The table lists the formation energy, mean nearest-neighbour distance and elastic constant C13 of 17 crystals that contain indium. All values were calculated with SevenNet-l3i5 in SevenNet 0.13.0.

\begin{tabular}{lrrr}
\hline
crystal & formation energy (eV/atom) & mean nearest-neighbour distance (Å) & C13 (GPa) \\
\hline
ScIn3N4 (P3m1) & -0.368 & 2.155 & 84.58 \\
Al2In4As3N3 (P3m1) & -0.019 & 2.311 & 62.66 \\
Al4InP5 (R3m) & -0.544 & 2.393 & 39.51 \\
InRuSn4 (I4/mcm) & -0.053 & 2.909 & 47.81 \\
Al3GaIn4S12 (R3) & -0.676 & 2.453 & 46.89 \\
In2NiPdSn4 (P-3m1) & -0.214 & 2.716 & 47.08 \\
In2AsP (P-4m2) & -0.238 & 2.617 & 37.85 \\
GaInAs2 (P3m1) & -0.264 & 2.557 & 31.85 \\
In5As4P (R3m) & -0.230 & 2.647 & 30.89 \\
MgHfInC (P-6m2) & -0.314 & 2.484 & 33.85 \\
Ga2InAs2P (P3m1) & -0.289 & 2.470 & 33.24 \\
Zn2In2CdO6 (R3m) & -1.364 & 2.071 & 82.97 \\
InCu3O2 (R-3m) & -0.477 & 1.946 & 40.67 \\
MgZrInC (P-6m2) & -0.285 & 2.510 & 28.66 \\
ScInO3 (R-3) & -2.528 & 2.098 & 107.50 \\
AlGa2In2P5 (R3m) & -0.361 & 2.412 & 32.74 \\
HfTiInCuO6 (R3) & -2.311 & 2.005 & 77.17 \\
\hline
\end{tabular}

In most cases, a larger mean nearest-neighbour distance goes with a higher formation energy. Exceptions may occur. Against this tendency, the formation energy of MgZrInC (-0.285 eV/atom) is lower than that of Al2In4As3N3 (-0.019 eV/atom), although MgZrInC has a larger mean nearest-neighbour distance (2.510 Å against 2.311 Å). Of these crystals, 4 contain oxygen. Their mean formation energy is -1.670 eV/atom. For the others, it is -0.297 eV/atom. At the top of the range in formation energy stands Al2In4As3N3, with -0.019 eV/atom. At the bottom stands ScInO3, with -2.528 eV/atom.